**Films with (110) faces: density of states near the Fermi level and work function**

The values below are calculated, not measured. They give the density of states near the Fermi level and work function of 9 films with (110) faces, from r2SCAN runs in VASP 6.6.1. We did not relax the structures again. They had been relaxed with PBEsol before.

```
crystal         crystal structure                   film  DOS within 0.2 eV of the Fermi level (states/eV per atom)  work function (eV)
Zr2CO(110)                 P4/mmm                  6.9 Å                                                        0.4                 2.5
Ta2VC3(110)                     –  9 Å, V at the surface                                                        0.4                 4.4
CuAu2Sn(110)                 P4mm                  5.0 Å                                                        0.5                 4.7
NiGe(110)                    Pnma                  4.3 Å                                                        0.7                 4.9
FeCo2Si(110)              Heusler                  3.9 Å                                                        0.7                 4.6
Co2Ni(110)                 I4/mmm                  3.4 Å                                                        0.8                 4.6
MnFe3NiPt(110)               P4mm                  3.6 Å                                                        0.8                 4.6
CePt(110)                    Cmcm                  3.6 Å                                                        1.2                 2.2
Ni(110)                       fcc                 12.2 Å                                                        1.2                 4.3
```

The work function ranges from 2.2 eV for CePt(110) to 4.9 eV for NiGe(110). For these crystals, the density of states near the Fermi level and the work function do not seem to be related. Split the table in two. The 4 crystals that contain nickel have a mean work function of 4.6 eV. The remaining ones average 3.7 eV.